## Calculated mean nearest-neighbour distance, density and minimum direct gap across crystals that contain gold

VASP was used to compute the mean nearest-neighbour distance, density and minimum direct gap of 11 crystals that contain gold with PBE. The table collects the results. No calculation went into the mean atomic mass. The formula determines it.

| crystal | structure | mean nearest-neighbour distance (Å) | density (g/cm³) | minimum direct gap (eV) | mean atomic mass (u) |
|---|---|---|---|---|---|
| TlAu7O4 | C2/m | 2.10 | 11.6 | 0.682 | 137.26 |
| AlAuSe2 | P6_3/mmc | 2.47 | 6.7 | 1.113 | 95.47 |
| Ba2Sc3Au3O8 | R32 | 2.10 | 7.2 | 0.439 | 70.53 |
| Na3AuI4 | R-3m | 3.18 | 4.9 | 1.431 | 96.69 |
| InAu7O4 | C2/m | 2.09 | 11.2 | 0.640 | 129.80 |
| CsAuBr3 | I4/mmm | 2.79 | 5.1 | 0.793 | 113.92 |
| CsAu3AsCl | P3m1 | 2.66 | 6.9 | 0.828 | 139.03 |
| KAuO2 | Cmcm | 2.20 | 5.4 | 1.842 | 67.02 |
| NaAuSe | Cmme | 2.54 | 5.0 | 2.135 | 99.64 |
| VAu3Se3S | R3m | 2.40 | 6.9 | 0.715 | 113.85 |
| Cs2CdAu4S4 | Ibam | 2.60 | 6.7 | 2.145 | 117.67 |

As a rule, the density goes down as the mean nearest-neighbour distance goes up. It is a tendency, not a law. CsAu3AsCl and KAuO2 go against the trend. The mean nearest-neighbour distance is 2.66 Å for CsAu3AsCl and 2.20 Å for KAuO2. But the density is 6.9 g/cm³ for CsAu3AsCl and 5.4 g/cm³ for KAuO2, so it is higher for CsAu3AsCl. The mean nearest-neighbour distance ranges from 2.09 Å for InAu7O4 up to 3.18 Å for Na3AuI4.